The table below gives calculated c/a ratio, density and volume per atom for 11 crystals of two elements, obtained with PBEsol as implemented in the unnamed plane-wave code. The mean atomic mass is not a calculated result. It follows directly from the chemical formula.

| crystal | structure | c/a | density (g/cm³) | volume per atom (Å³) | mean atomic mass (u) |
|---|---|---|---|---|---|
| AlN | P6_3/mmc | 1.25 | 3.5 | 9.8 | 20 |
| MnF2 | CdI2 type | 1.27 | 4.0 | 12.9 | 31 |
| Bi2Te3 | tetradymite | 6.86 | 8.3 | 31.9 | 160 |
| BAs | P6_422 | 2.16 | 5.7 | 12.6 | 43 |
| Be12Mo | I4/mmm | 0.58 | 3.1 | 8.3 | 16 |
| IrGe4 | P3_121 | 1.26 | 9.3 | 17.3 | 97 |
| Mo3Te4 | R-3 | 1.16 | 7.7 | 24.7 | 114 |
| BaO | NiAs type | 1.76 | 6.2 | 20.5 | 77 |
| CrO2 | rutile | 0.66 | 5.0 | 9.3 | 28 |
| Li2O2 | P6_3/mmc | 2.42 | 2.4 | 8.0 | 11 |
| ZnS | P4_2/mnm | 0.58 | 4.0 | 20.2 | 49 |

No consistent link between density and c/a ratio is apparent in these data.